Calculated values of the change in volume per atom and distance to the site's neighbours are reported for 10 point defects in crystals that contain nitrogen. All calculations were performed with Quantum ESPRESSO 7.5 at the PBEsol level.

| crystal | crystal structure | defect | change in volume (%) | mean distance to neighbours (Å) |
|---|---|---|---|---|
| Zr2HfN3 | P-3m1 | 8.33% F | 1.1 | 2.4137 |
| YSc2N3 | P2/m | C-doped, cell of 24 atoms | 0.9 | 2.3237 |
| ScN | zinc blende | 6.25% Mg | -0.3 | 2.1354 |
| Ga2InN3 | P6_3mc | Mg-doped, cell of 36 atoms | 0.5 | 2.0926 |
| NbN | WC type | 25% S | 11.0 | 2.3486 |
| TaNb4N5 | Amm2 | 20% F | 19.8 | 2.5713 |
| HfTiN2 | P3m1 | 16.7% O | 0.3 | 2.2450 |
| Al2PN | P3m1 | Cd-doped, −2% biaxial strain in the (0001) plane, cell of 36 atoms | 1.6 | 2.1820 |
| InN | Cmc2_1 | S-doped, −2.25% biaxial strain in the (11-20) plane, cell of 32 atoms | 2.3 | 2.4841 |
| Zr3Hf2N5 | R-3m | 6.67% O | 0.1 | 2.3363 |

A larger change in volume per atom is generally accompanied by a larger distance to the site's neighbours, although the trend is not strict. One counterexample is found in Cd-doped Al2PN, whose change in volume per atom is larger than that of Zr3Hf2N5 with 6.67% O (1.6 % against 0.1 %) while its distance to the site's neighbours is smaller (2.1820 Å against 2.3363 Å). The upper end of the distance to the site's neighbours range is occupied by TaNb4N5 with 20% F (2.5713 Å) and the lower end by Mg-doped Ga2InN3 (2.0926 Å).